The following table holds calculated values. It gives the density of states near the Fermi level and work function for 12 films that contain platinum. The calculations used r2SCAN in the unnamed plane-wave code. All structures had already been relaxed with PBEsol. This is a different method from the one used for the values.

\begin{tabular}{lrrrr}
\hline
crystal & crystal structure & film & DOS within 0.2 eV of the Fermi level (states/eV per atom) & work function (eV) \\
\hline
YGa3Pt(100) & I-4m2 & 4.1 Å & 0.650 & 4.207 \\
MnFeNiPt(11-20) & R3m & 8.0 Å & 0.679 & 4.296 \\
Ni4Cu2Pt3(001) & – & 12 Å, Cu at the surface & 0.952 & 4.433 \\
HfPtSi2(010) & Pmn2\_1 & 5.7 Å & 0.451 & 4.527 \\
PtTe(10-10) & NiAs type & 7.3 Å & 0.485 & 4.648 \\
NiPtMo(100) & Imm2 & 6.7 Å & 0.976 & 4.782 \\
NiPtGe2(010) & P2\_1/c & 11.9 Å & 0.327 & 4.794 \\
PdPtGe2(100) & Pmn2\_1 & 9.1 Å & 0.448 & 4.821 \\
NiPtSiGe(100) & Pmn2\_1 & 7.0 Å & 0.448 & 4.867 \\
Zn2NiPt(110) & Pmmm & 6.4 Å & 0.487 & 4.956 \\
PtRh4(311) & – & 11 Å, Pt at the surface & 1.295 & 5.353 \\
Pt4Os(10-11) & R-3m & 9.5 Å & 1.190 & 5.513 \\
\hline
\end{tabular}

Knowing the density of states near the Fermi level of a crystal here says little about its work function. Of the crystals in the table, 3 contain germanium. For these, the density of states near the Fermi level averages 0.408 states/eV per atom. For the rest, it averages 0.796 states/eV per atom. The density of states near the Fermi level ranges from 0.327 states/eV per atom for NiPtGe2(010) to 1.295 states/eV per atom for PtRh4(311).